Crystals of two elements: minimum direct gaps

Listed below are 13 crystals of two elements with their minimum direct gaps. The values were calculated in Quantum ESPRESSO at the BLYP level. Structural relaxation had been done beforehand with PBE. The mean atomic mass in the table was not a result of the calculations but followed from the formula.

| crystal | minimum direct gap (eV) | mean atomic mass (u) |
|---|---|---|
| SiC (wurtzite) | 4.20 | 20 |
| SnO2 (R32) | 2.01 | 50 |
| SiC (R3m) | 3.38 | 20 |
| GeO2 (R32) | 3.14 | 35 |
| HgTe (P3_221) | 0.84 | 164 |
| SiO2 (R32) | 5.62 | 20 |
| ZrO2 (P4_2/nmc) | 4.16 | 41 |
| SiC (zinc blende) | 4.80 | 20 |
| SiGe (I-4m2) | 0.75 | 50 |
| Si4Sn (R-3m) | 0.29 | 46 |
| Rb2O (R-3m) | 0.57 | 62 |
| ZrO2 (Pca2_1) | 4.01 | 41 |
| WO3 (P4/ncc) | 0.85 | 58 |

No crystal in the table had a minimum direct gap above that of SiO2, which was 5.62 eV, or below that of Si4Sn, which was 0.29 eV. Crystals with a larger minimum direct gap mostly had a lower mean atomic mass.

The tendency did not hold for HgTe and Si4Sn. HgTe had a minimum direct gap of 0.84 eV and a mean atomic mass of 164 u, while Si4Sn had 0.29 eV and 46 u, so the larger minimum direct gap came with the higher mean atomic mass. Splitting the table into the 3 crystals that contain carbon and the rest gave mean minimum direct gaps of 4.13 eV and 2.22 eV. The minimum direct gap decreased at every step down the group in the series SiO2 5.62 eV, GeO2 3.14 eV, SnO2 2.01 eV.